## Calculated minimum optical phonon frequency, maximum zone-centre phonon frequency without LO shift and volume per atom of crystals of three elements

Calculations with SevenNet-l3i5, carried out in SevenNet, gave the minimum optical phonon frequency, maximum zone-centre phonon frequency without LO shift and volume per atom of 10 crystals of three elements shown in the table.

| crystal | structure | min. optical phonon at Γ (cm⁻¹) | max. phonon at Γ, no LO shift (cm⁻¹) | volume per atom (Å³) |
|---|---|---|---|---|
| Ga2In3As5 | C2 | 65.02 | 218 | 27.2 |
| GaAlSb2 | P4/mmm | 29.56 | 172 | 23.8 |
| Sc2ZnPb | P4/mmm | 74.00 | 162 | 21.6 |
| NbRhIr2 | P4/mmm | 84.31 | 192 | 15.1 |
| CoPdGe2 | P2_1 | 76.80 | 257 | 14.5 |
| HfSnO4 | Cmmm | 114.76 | 738 | 12.7 |
| Co4SiGe3 | R3 | 128.32 | 366 | 12.1 |
| MgP2O6 | C2/m | -454.00 | 1228 | 12.0 |
| InBN2 | R3m | 184.59 | 1144 | 10.8 |
| Fe2CoNi | Heusler | 157.12 | 253 | 10.7 |

With 27.2 Å³, Ga2In3As5 showed the largest volume per atom of all entries. At the other end, the volume per atom of Fe2CoNi was 10.7 Å³. When the crystals were compared pairwise, the one with the larger volume per atom usually had the lower maximum zone-centre phonon frequency without LO shift.

For HfSnO4 and Fe2CoNi, the relation was reversed: HfSnO4 had the larger volume per atom (12.7 Å³, compared with 10.7 Å³), yet its maximum zone-centre phonon frequency without LO shift (738 cm⁻¹) was higher than that of Fe2CoNi (253 cm⁻¹). The 3 crystals that contain cobalt had a mean volume per atom of 12.4 Å³, compared with 17.6 Å³ for the remainder. A similar volume per atom did not imply a similar maximum zone-centre phonon frequency without LO shift: Co4SiGe3 (12.1 Å³) and MgP2O6 (12.0 Å³) had values of maximum zone-centre phonon frequency without LO shift of 366 cm⁻¹ and 1228 cm⁻¹, respectively.

Where a phonon frequency appears as a negative value in the table, it stands for an imaginary frequency. Such frequencies indicated that the structure in this form was not stable.